Table of distance to the site's neighbours and maximum gap near the Fermi level for point defects in crystals that contain gallium

Here are 18 point defects in crystals that contain gallium with their distance to the site's neighbours and maximum gap near the Fermi level, calculated with LDA using VASP.

| crystal | crystal structure | defect | mean distance to neighbours (Å) | max. gap near the Fermi level (eV) |
|---|---|---|---|---|
| GaInTeSe | R3m | 25% I, −1.5% biaxial strain in the (0001) plane | 2.8141 | 0.3 |
| Al2Ga2SbP3 | R3m | Te-doped, cell of 32 atoms | 2.6523 | 0.3 |
| Al4GaAs5 | Imm2 | 20% Ge | 2.4639 | 0.3 |
| GaIn2AsP2 | P3m1 | Cd-doped, cell of 24 atoms | 2.5565 | 0.3 |
| GaAlSb2 | P-4m2 | Zn-doped, cell of 32 atoms | 2.5863 | 0.4 |
| Ga4AsP3 | Pmm2 | 25% Sn | 2.5860 | 0.4 |
| AlGa5AsP5 | Pm | 10% Pb | 2.6196 | 0.5 |
| GaIn2P3 | P3m1 | Mg-doped, cell of 24 atoms | 2.4636 | 0.6 |
| Ga5As4P | I-4 | Si-doped, cell of 30 atoms | 2.3834 | 0.7 |
| YScGaN3 | P3m1 | Pb-doped, cell of 24 atoms | 2.2792 | 0.7 |
| GaAlP2 | P3m1 | N-doped, cell of 36 atoms | 2.0197 | 0.8 |
| Ga2AsP | Pm | C-doped, cell of 24 atoms | 2.0198 | 0.8 |
| GaInO3 | P6_3/mmc | Zn-doped, cell of 30 atoms | 2.0850 | 1.7 |
| GaN | Cmc2_1 | Al-doped, +1.2% biaxial strain in the (11-20) plane, cell of 32 atoms | 1.8980 | 2.0 |
| GaAlN2 | P3m1 | 12.5% Sn | 2.0939 | 2.3 |
| GaAl3N4 | P3m1 | S-doped, cell of 32 atoms | 2.2454 | 2.6 |
| AlGaO3 | R3c | 8.33% F | 2.1184 | 3.0 |
| Al3GaO6 | R3 | Zr-doped, cell of 40 atoms | 2.1058 | 4.7 |

There is a tendency for a larger distance to the site's neighbours to come with a smaller maximum gap near the Fermi level. Against this, AlGaO3 with 8.33% F has a larger distance to the site's neighbours than N-doped GaAlP2 (2.1184 Å against 2.0197 Å), while its maximum gap near the Fermi level is larger: 3.0 eV against 0.8 eV. Zn-doped GaInO3 and Zr-doped Al3GaO6 have nearly the same distance to the site's neighbours (2.0850 Å and 2.1058 Å), but clearly different values of the maximum gap near the Fermi level: 1.7 eV against 4.7 eV.